# Calculated values of formation energy and density of states near the Fermi level for crystals that contain silver

Calculations with PBE, carried out in GPAW, gave the formation energy and density of states near the Fermi level of 15 crystals that contain silver shown in the table.

```
crystal              formation energy (eV/atom)  DOS within 0.2 eV of the Fermi level (states/eV per atom)
Ca4Ag2PbBi (R-3m)                         -0.56                                                       0.29
ScAlAg2 (Heusler)                         -0.34                                                       0.41
AlNiAgPt (P4mm)                           -0.24                                                       0.46
LiAg2 (cubic Laves)                       -0.10                                                       0.32
Ni2AgSn (Heusler)                         -0.04                                                       0.58
InAg3 (Cu3Au type)                        -0.04                                                       0.31
Ni3CuAg2Sn2 (Pmm2)                        -0.01                                                       0.54
Al5Ag (C2/m)                              -0.01                                                       0.34
Ag3Pt (Cu3Au type)                         0.01                                                       0.33
InAg5Sn2 (Pmm2)                            0.02                                                       0.29
Ag6GeSn (Pmm2)                             0.03                                                       0.28
CdAg2 (cubic Laves)                        0.03                                                       0.32
Ga2CoAg (Amm2)                             0.03                                                       0.48
AgAs2 (Pnnm)                               0.15                                                       0.25
FeAg3 (Fm-3m)                              0.33                                                       0.79
```

- The density of states near the Fermi level ranged from 0.25 states/eV per atom for AgAs2 to 0.79 states/eV per atom for FeAg3.
- No clear relation between the density of states near the Fermi level and the formation energy was found in this table.
- A mean density of states near the Fermi level of 0.53 states/eV per atom was found for the 3 crystals that contain nickel, against 0.37 states/eV per atom for the others.